Below are 6 crystals that contain platinum with their densities of states near the Fermi level, calculated with r2SCAN using the unnamed code. The geometries used here had been relaxed with rVV10 first. No calculation was needed for the mean atomic mass. It is fixed by each formula.

```
crystal,structure,mean atomic mass (u),DOS within 0.2 eV of the Fermi level (states/eV per atom)
CdPtSb3,I4mm,135,0.47
PtMoTe4,P-6m2,134,0.46
CrPtS4,P2/m,63,0.40
HfPtTe2Se2,P2/m,131,0.18
PtSe2,CdI2 type,118,0.17
PtSnSe4,P-3m1,105,0.11
```

The range of density of states near the Fermi level runs from 0.11 states/eV per atom for PtSnSe4 up to 0.47 states/eV per atom for CdPtSb3. As a rule, a higher density of states near the Fermi level comes with a higher mean atomic mass here, with some exceptions. CrPtS4 and PtSe2 run the other way. The density of states near the Fermi level of CrPtS4, at 0.40 states/eV per atom, is higher than the 0.17 states/eV per atom of PtSe2, yet the mean atomic mass of CrPtS4 is lower, at 63 u against 118 u.